**Calculation of elastic constant C33 and mean nearest-neighbour distance for crystals of space group R-3m**

The table lists the elastic constant C33 and mean nearest-neighbour distance of 13 crystals of space group R-3m, as calculated with PET-OMAD-S in UPET 0.3.1. It should be kept in mind that the mean atomic mass is given by the formula alone.

```
crystal    mean atomic mass (u)  C33 (GPa)  mean nearest-neighbour distance (Å)
TaCu                     122.25      298.2                                 2.76
TlBiS2                   119.37       57.9                                 2.90
CsLaSe2                  107.44       56.7                                 3.17
In4Se3                    99.46       65.8                                 2.87
Hf5Al2C3                  98.24      237.3                                 2.39
CsYSe2                    94.94       74.3                                 3.03
ZrHf2TaN4                 85.65      362.3                                 2.22
CsScSe2                   83.95       91.2                                 2.91
NbAuN2                    79.47      499.0                                 2.04
VMoN2                     43.73      387.3                                 2.07
SrNiF6                    32.54      149.5                                 1.89
Sc6AlN7                   28.20      427.9                                 2.20
CaMgO2                    24.10      267.9                                 2.22
```

Crystals with a larger mean nearest-neighbour distance tend to have a lower elastic constant C33. One exception is given by ZrHf2TaN4, whose mean nearest-neighbour distance (2.22 Å) is larger than that of SrNiF6 (1.89 Å) while its elastic constant C33 (362.3 GPa) is higher than that of SrNiF6 (149.5 GPa). CsYSe2 and TlBiS2 also depart from the tendency. Although a larger mean nearest-neighbour distance is obtained for CsYSe2 (3.03 Å, compared with 2.90 Å for TlBiS2), its elastic constant C33 of 74.3 GPa is higher than the 57.9 GPa found for TlBiS2.